Computed gap between filled and empty levels and defect formation energy across point defects in crystals that contain tin

The table below lists the gap between filled and empty levels and defect formation energy of 11 point defects in crystals that contain tin, all calculated with PBE in ABINIT.

\begin{tabular}{lrrrr}
\hline
crystal & crystal structure & defect & gap between filled and empty levels (eV) & defect formation energy (eV) \\
\hline
MgZnSn2O6 & R3 & Mg-on-Zn antisite, cell of 40 atoms & 1.98 & -2.82 \\
HfSn3O8 & Cmmm & Hf-on-Sn antisite (site 2 of 2), cell of 24 atoms & 1.96 & -5.81 \\
SiGe2SnO8 & Cmm2 & Sn-on-Ge antisite (site 1 of 2), cell of 24 atoms & 1.67 & 0.57 \\
SiGeSnN4 & Pm & Sn-on-Ge antisite (site 1 of 2), cell of 28 atoms & 1.39 & 1.16 \\
Si2GeSn3N8 & Pm & Ge-on-Si antisite (site 2 of 2), cell of 28 atoms & 1.11 & 2.06 \\
GeSnO4 & I4\_1md & O vacancy (next to 2 Ge and 1 Sn), cell of 35 atoms & 0.61 & 3.61 \\
Si5Ge6Sn & Cm & Sn-on-Si antisite (site 4 of 5), cell of 36 atoms & 0.30 & 0.18 \\
SiGe4SnN8 & C2/m & N vacancy (next to 3 Ge and 1 Sn), cell of 27 atoms & 0.00 & 1.58 \\
SnSiO4 & I4\_1/amd & Sn vacancy, cell of 35 atoms & 0.00 & 10.89 \\
Sn3N4 & Fd-3m & N vacancy, cell of 27 atoms & 0.00 & 1.39 \\
Si10GeSn & Cm & H interstitial, cell of 25 atoms & 0.00 & 1.23 \\
\hline
\end{tabular}

As a rule, though not without exceptions, a crystal with a higher defect formation energy in this table has a smaller gap between filled and empty levels. Compare the O vacancy in GeSnO4 with the H interstitial in Si10GeSn: the defect formation energy is higher for the O vacancy in GeSnO4 (3.61 eV against 1.23 eV), while the gap between filled and empty levels is larger (0.61 eV against 0.00 eV). Splitting the table helps here: crystals that contain oxygen (5 of them) average 1.24 eV in gap between filled and empty levels, the remaining ones 0.47 eV.

The energies below are for neutral defects, taking the pure elements as the source and sink of atoms.